Calculated density and lattice parameter c of crystals of space group R-3c that contain oxygen

VASP 6.6.1 calculations at the rSCAN level gave the density and lattice parameter c of 7 crystals of space group R-3c that contain oxygen shown in the table.

```
crystal  density (g/cm³)    c (Å)
CdSiO3             6.814  12.4116
CdGeO3             7.458  12.9201
Al2O3              4.011  12.9643
MgCO3              3.055  14.8448
Zr3O               6.704  15.5633
CaGeO3             3.724  16.0847
CaCO3              2.728  16.8610
```

Crystals with a larger lattice parameter c mostly have a lower density. This does not hold for CdGeO3 and CdSiO3: CdGeO3 has the larger lattice parameter c of the two, 12.9201 Å compared with 12.4116 Å, while its density of 7.458 g/cm³ is higher than the 6.814 g/cm³ of CdSiO3. The density ranges from 2.728 g/cm³ for CaCO3 to 7.458 g/cm³ for CdGeO3. The lattice parameter c of CdGeO3 is 12.9201 Å and that of Al2O3 is 12.9643 Å, almost equal. Their densities differ clearly, 7.458 g/cm³ against 4.011 g/cm³.